**Crystals that contain lithium: mean nearest-neighbour distance and effective electron mass**

For 13 crystals that contain lithium we have calculated the mean nearest-neighbour distance and effective electron mass with PBE, and the runs were done in the unnamed plane-wave code. The results are tabulated below. Mean atomic masses are worked out from the formulae alone and are not part of the computed results.

```
crystal      structure  mean nearest-neighbour distance (Å)  electron mass (mₑ)  mean atomic mass (u)
LiAu7O4           C2/m                               2.0097                1.73                   121
CsLiAuCl3         Ama2                               2.5379                1.24                    74
Cs5LiS6           Amm2                               2.7074                0.96                    72
Rb2Li2AsBr         R3m                               2.9947                0.24                    57
NaLiAg2O2         C2/c                               2.1105                1.05                    46
Li2BiAsCl12        P-1                               2.4398                1.27                    45
BaLiScTeO6       F-43m                               2.1135                1.21                    41
CaLiAs           P-62m                               2.8387                0.29                    41
Li2PdS2           Immm                               2.3822                0.39                    37
Li2CdSiS4          I-4                               2.2801                0.36                    35
KLiNb2O6           R3m                               1.9611                2.36                    33
Na2LiAgO2         C2/c                               2.1225                0.86                    32
NaLiMgMn3O8        R3m                               1.9371                1.45                    25
```

The largest effective electron mass in the table belongs to KLiNb2O6 (2.36 mₑ), and the smallest to Rb2Li2AsBr (0.24 mₑ). By and large, the effective electron mass falls as the mean nearest-neighbour distance rises. Crystals whose mean nearest-neighbour distance is larger tend to have an effective electron mass that is smaller.

Compare CsLiAuCl3 and Na2LiAgO2. Although CsLiAuCl3 has the larger mean nearest-neighbour distance (2.5379 Å, with 2.1225 Å for Na2LiAgO2), its effective electron mass is larger, at 1.24 mₑ against 0.86 mₑ. A further case: Cs5LiS6 has a larger mean nearest-neighbour distance than Li2CdSiS4 (2.7074 Å as opposed to 2.2801 Å), and yet the effective electron mass of Cs5LiS6, 0.96 mₑ, is larger than that of Li2CdSiS4, 0.36 mₑ. Of the crystals listed, 6 contain oxygen. Their mean effective electron mass is 1.44 mₑ, whilst the others come to 0.68 mₑ. With a mean nearest-neighbour distance of 1.9611 Å, KLiNb2O6 is very near NaLiMgMn3O8 at 1.9371 Å. The effective electron mass is another matter: 2.36 mₑ against 1.45 mₑ.